**Calculated Fermi velocities of crystals that contain tungsten**

I calculated the Fermi velocities of 9 crystals that contain tungsten with PW91, using VASP, and collect the results in the table below. The crystal structures were relaxed beforehand with PBE. Unlike the other columns, the mean atomic mass is not a result of the calculations but is fixed by the formula. The calculations do not indicate which of these crystals can be synthesized, and some of them are purely hypothetical.

| crystal | structure | mean Fermi velocity (×10⁵ m/s) | mean atomic mass (u) |
|---|---|---|---|
| WMoC | R3m | 5.669 | 97.27 |
| WMoN2 | P-3m1 | 7.278 | 76.95 |
| WMo | Cmmm | 7.638 | 139.90 |
| TaNiWMo | F-43m | 2.750 | 129.86 |
| AlNiWMo | F-43m | 3.041 | 91.37 |
| TiWCN | R3m | 6.047 | 64.43 |
| TiNiWMo | F-43m | 2.584 | 96.59 |
| TiWCN | P3m1 | 2.233 | 64.43 |
| NbNiWMo | F-43m | 2.588 | 107.85 |

At 7.638 ×10⁵ m/s, the Fermi velocity of WMo is the highest in the table. The lowest Fermi velocity, 2.233 ×10⁵ m/s, belongs to TiWCN (P3m1). The Fermi velocity and the mean atomic mass show no consistent relation across these crystals.